The table below lists the minimum direct gap, ionisation energy and electron affinity of 13 films that contain indium, calculated with PBE in SIESTA 5.4.2. The starting point for these calculations was a set of structures already relaxed with PBEsol.

```
crystal             crystal structure                   film  minimum direct gap (eV)  ionisation energy (eV)  electron affinity (eV)
GaInO3(100)                      C2/m                  6.3 Å                      2.0                    6.69                   4.714
Al2GaIn2P5(11-20)                 R3m                  6.0 Å                      0.6                    5.36                   4.787
InP(110)                  zinc blende                  4.2 Å                      2.1                    5.23                   3.399
InN(110)                  zinc blende                  7.0 Å                      0.8                    5.14                   4.405
Ga4InAs2P3(11-20)                 R3m                  6.0 Å                      0.6                    5.13                   4.740
AlIn4Sb2P3(010)                   R3m                  4.3 Å                      1.8                    5.11                   3.421
Al3In2As4P(010)                  Imm2                  8.2 Å                      1.5                    5.01                   3.998
In3Sb2As(11-20)                  P3m1                  4.5 Å                      1.6                    4.77                   3.435
Ba3In2O6(101)                  I4/mmm                  4.1 Å                      1.3                    4.07                   2.809
ScAlInN3(11-20)                  P3m1                  9.4 Å                      0.4                    3.99                   3.563
Sc2InN3(010)                     Immm                  4.5 Å                      1.6                    3.89                   2.414
YAl2InN4(11-20)                   R3m                  7.8 Å                      0.9                    3.78                   2.938
Y2Al5In3N10(11-20)                  –  8 Å, Y at the surface                      1.6                    3.38                   1.768
```

Of the crystals in the table, GaInO3(100) has the highest ionisation energy, 6.69 eV, and Y2Al5In3N10(11-20) the lowest, 3.38 eV. The table suggests that the ionisation energy generally follows the electron affinity: crystals whose electron affinity is larger mostly have an ionisation energy that is higher too. The tendency does not hold for Al3In2As4P(010) and InP(110). With a larger electron affinity (3.998 eV against 3.399 eV), Al3In2As4P(010) still has a lower ionisation energy (5.01 eV against 5.23 eV).